The table lists the formation energy, density and mean nearest-neighbour distance of 9 crystals that contain tin, calculated with PET-OMat-S in UPET 0.3.1. The mean atomic mass in the table is determined by the composition alone and is not an output of the calculations.

| crystal | structure | mean atomic mass (u) | formation energy (eV/atom) | density (g/cm³) | mean nearest-neighbour distance (Å) |
|---|---|---|---|---|---|
| Si3SnC2 | P321 | 37.83 | 0.322 | 4.2 | 1.93 |
| CoCuAuSn | P3m1 | 109.54 | 0.146 | 10.4 | 2.53 |
| Ni3Ag3Sn2 | R3m | 92.14 | 0.125 | 9.5 | 2.65 |
| Cu2Ag7Sn3 | P3m1 | 103.19 | 0.121 | 9.0 | 2.84 |
| Si4Ge5Sn | Cm | 59.42 | 0.048 | 4.2 | 2.44 |
| InNiCuSn | Pmm2 | 88.94 | 0.023 | 8.3 | 2.64 |
| CoCu2Au3Sn6 | P-3m1 | 124.10 | −0.104 | 9.8 | 2.67 |
| Sn4Te2SeS | Pmm2 | 105.13 | −0.342 | 5.9 | 2.99 |
| LaNi2Sn2 | I4/mmm | 98.74 | −0.515 | 7.8 | 2.71 |

The mean nearest-neighbour distance tends to decrease as the formation energy increases: crystals whose formation energy is higher mostly have a smaller mean nearest-neighbour distance. An exception is Ni3Ag3Sn2: its formation energy is higher than that of Si4Ge5Sn (0.125 eV/atom against 0.048 eV/atom), yet its mean nearest-neighbour distance is larger (2.65 Å against 2.44 Å).